# Computed defect formation energy and gap between filled and empty levels of point defects in crystals that contain antimony

The table lists defect formation energy and gap between filled and empty levels for 9 point defects in crystals that contain antimony, all calculated with PBE+D3(BJ) in GPAW.

| crystal | crystal structure | defect | defect formation energy (eV) | gap between filled and empty levels (eV) |
|---|---|---|---|---|
| Sb2Te3 | R-3m | Te vacancy (3-fold site), +3% biaxial strain in the (0001) plane, cell of 34 atoms | 1.738 | 0.132 |
| ScSb3Te2Se4 | R3m | Sc interstitial, cell of 31 atoms | -0.823 | 0.000 |
| Bi5SbTe9 | Cm | Bi-on-Te antisite (site 3 of 6), cell of 30 atoms | 0.701 | 0.000 |
| Sb2Te2Se | R3m | Sb-on-Te antisite (3-fold site), cell of 35 atoms | 0.506 | 0.000 |
| Sb2TeSe2 | R-3m | H interstitial, +1% biaxial strain in the (0001) plane, cell of 36 atoms | 0.932 | 0.000 |
| BiSb3Te5Se | R3m | Sb-on-Te antisite (site 2 of 5), cell of 30 atoms | 0.654 | 0.000 |
| Sb4Te3S3 | R3m | S-on-Te antisite (site 2 of 3), cell of 30 atoms | -0.250 | 0.286 |
| BiSbTe3 | P2_1/m | Bi-on-Sb antisite, cell of 30 atoms | -0.263 | 0.153 |
| BiSb3Te5S | Cm | Te vacancy (site 1 of 5), cell of 29 atoms | 1.623 | 0.140 |

The Te vacancy in Sb2Te3 has the highest defect formation energy of the set, 1.738 eV, while the lowest defect formation energy is that of the Sc interstitial in ScSb3Te2Se4, -0.823 eV. Knowing the defect formation energy of a crystal here says little about its gap between filled and empty levels.

These are neutral defects, with energies given for exchange of atoms with the pure elements.